## Minimum direct gaps: values for crystals that contain silicon

Calculations with PBE+D3 in Quantum ESPRESSO 7.5 supplied the minimum direct gaps shown below for 15 crystals that contain silicon. The calculations start from structures relaxed beforehand with PBEsol. The mean atomic mass is not a calculated result but follows directly from the formula.

```
crystal           mean atomic mass (u)  minimum direct gap (eV)
SiO2 (P3_121)                     20.0                      6.1
SiO2 (P3_221)                     20.0                      6.0
SiO2 (P6_3/mmc)                   20.0                      5.4
SiO2 (rutile)                     20.0                      5.4
Mg2SiO4 (spinel)                  20.1                      5.1
Mg2SiO4 (Pnma)                    20.1                      4.9
Mg2SiO4 (P-3m1)                   20.1                      4.8
SiGeO4 (C2)                       27.5                      4.4
Si3N4 (Fd-3m)                     20.0                      3.4
Si2SnO6 (C222)                    30.1                      3.4
SiC (R3m)                         20.0                      3.3
SiGe5N8 (Pm)                      35.9                      2.6
Si2GeSnO8 (Pm)                    31.3                      2.4
SnSiO4 (Cmmm)                     35.1                      2.2
ZnCu2SiTe4 (I-4)                  91.4                      0.6
```

There is a general tendency for the minimum direct gap to be smaller in crystals with a higher mean atomic mass. The tendency does not hold for Mg2SiO4 (spinel) and Si3N4. With a mean atomic mass of 20.1 u, Mg2SiO4 (spinel) exceeds Si3N4 (20.0 u), while its minimum direct gap of 5.1 eV is larger than the 3.4 eV of Si3N4.